# Computed density and lattice parameter b of crystals of space group C222 that contain silicon

This table collects calculated values of density and lattice parameter b for 9 crystals of space group C222 that contain silicon. The calculations used PBEsol as implemented in Quantum ESPRESSO.

| crystal | density (g/cm³) | b (Å) |
|---|---|---|
| TiSi2O6 | 2.4 | 9.41 |
| ZrSi2O6 | 2.6 | 9.90 |
| HfSi2O6 | 3.6 | 9.81 |
| ZrTiNb2Si8 | 5.2 | 8.67 |
| Ti2VSi4Ge2 | 5.4 | 8.17 |
| HfSi3O8 | 5.5 | 9.01 |
| TiMo2Si6 | 5.6 | 8.02 |
| Hf2TiSi6 | 7.0 | 8.43 |
| HfTa2Si6 | 8.9 | 8.30 |

The lattice parameter b mostly falls as the density rises. One exception is Hf2TiSi6. Its density of 7.0 g/cm³ exceeds the 5.4 g/cm³ of Ti2VSi4Ge2, but its lattice parameter b (8.43 Å) is larger than that of Ti2VSi4Ge2 (8.17 Å). Down the group, the lattice parameter b follows no single direction: TiSi2O6 9.41 Å, ZrSi2O6 9.90 Å, HfSi2O6 9.81 Å.